For 12 crystals of space group Cmcm that contain tin, the volume per atom and band gap were calculated with r2SCAN using VASP. The results are tabulated below.

```
crystal     volume per atom (Å³)  band gap (eV)
Ge3Sn                      25.77          0.000
SnS                        24.65          0.457
ThCoSn4                    23.43          0.000
Si3Sn                      23.41          0.439
CuAgAu2Sn2                 19.22          0.000
Ti3Sn                      17.83          0.000
MnCu2Sn                    15.01          0.000
Sn2Pb3O7                   14.60          2.663
Sr3Sn2O7                   14.27          3.103
SrSnO3                     13.31          3.090
Ca3Sn2O7                   13.21          3.288
MgSn2O5                    13.02          2.592
```

The largest volume per atom in the table belonged to Ge3Sn (25.77 Å³), the smallest to MgSn2O5 (13.02 Å³). Where the band gap was larger, the volume per atom was usually smaller.

An exception appeared between SnS and Ti3Sn. The band gap was 0.457 eV for SnS and 0.000 eV for Ti3Sn, but the volume per atom was 24.65 Å³ and 17.83 Å³, so the volume per atom of SnS was larger. Si3Sn and MnCu2Sn did not follow the tendency either. Although Si3Sn had the larger band gap, 0.439 eV to 0.000 eV, its volume per atom of 23.41 Å³ was larger than the 15.01 Å³ found for MnCu2Sn. Averaged over the 5 crystals that contain oxygen, the volume per atom was 13.68 Å³, against 21.33 Å³ for the rest.